# Crystals with the cubic perovskite structure: lattice parameter a and formation energy

The values below are calculated, not measured. They give the lattice parameter a and formation energy of 8 crystals with the cubic perovskite structure, from WC runs in Quantum ESPRESSO 7.5.

| crystal | a (Å) | formation energy (eV/atom) |
|---|---|---|
| SrTiO3 | 3.8966 | -3.2668 |
| BaTiO3 | 3.9825 | -3.2132 |
| PbTiO3 | 3.9205 | -2.3740 |
| TiSnO3 | 3.9039 | -2.2885 |
| TiGeO3 | 3.8429 | -2.0721 |
| LaCuO3 | 3.8277 | -2.0684 |
| YCuO3 | 3.7405 | -1.9079 |
| NiBiO3 | 3.7741 | -0.9264 |

As a rule, the formation energy is lower where the lattice parameter a is larger. The rule does not always hold. Among the departures from this tendency is PbTiO3. Its lattice parameter a of 3.9205 Å exceeds the 3.8966 Å of SrTiO3, whereas its formation energy (-2.3740 eV/atom) is higher than the -3.2668 eV/atom found for SrTiO3. Of all crystals here, BaTiO3 has the largest lattice parameter a. Its value is 3.9825 Å. The smallest lattice parameter a belongs to YCuO3, with 3.7405 Å. SrTiO3 and TiSnO3 have nearly the same lattice parameter a: 3.8966 Å and 3.9039 Å. Their formation energy differs clearly, -3.2668 eV/atom against -2.2885 eV/atom.